## Minimum direct gaps computed for a set of crystals of three elements

Using HSE03 in VASP, we computed the minimum direct gaps of 15 crystals of three elements. The table summarizes these results. The crystal structures were relaxed beforehand with PBEsol. The mean atomic mass follows from the composition. It is not an output of the calculations.

```
crystal	minimum direct gap (eV)	mean atomic mass (u)
LaYO3 (Pnma)	6.097	55.2
BeWO4 (F-43m)	6.075	42.8
HfSiO4 (F-43m)	6.064	45.1
LaScO3 (P3m1)	5.172	46.4
TiCO4 (P6_3mc)	4.918	20.6
SnSiO4 (P321)	3.826	35.1
AlCuO2 (P6_3/mmc)	3.804	30.6
Mg8Se3S5 (P3m1)	3.472	37.0
SrTiO3 (Imma)	3.156	36.7
BaBeS2 (P3m1)	2.776	52.6
TiPdGe (half-Heusler)	1.883	75.6
LiBeSb (P6_3mc)	1.599	45.9
BaTiS3 (R3m)	1.364	56.3
Al2PN (Pmn2_1)	0.803	24.7
Ga3SbAs2 (P3m1)	0.198	80.1
```

The minimum direct gap reaches its maximum of 6.097 eV for LaYO3. Its minimum, 0.198 eV, belongs to Ga3SbAs2. The table gives no clear link between the mean atomic mass and the minimum direct gap. The 8 crystals that contain oxygen have a mean minimum direct gap of 4.889 eV. The remaining crystals average 1.728 eV. LaYO3 and BaTiS3 have nearly the same mean atomic mass, at 55.2 u and 56.3 u. Their minimum direct gaps differ clearly, at 6.097 eV and 1.364 eV.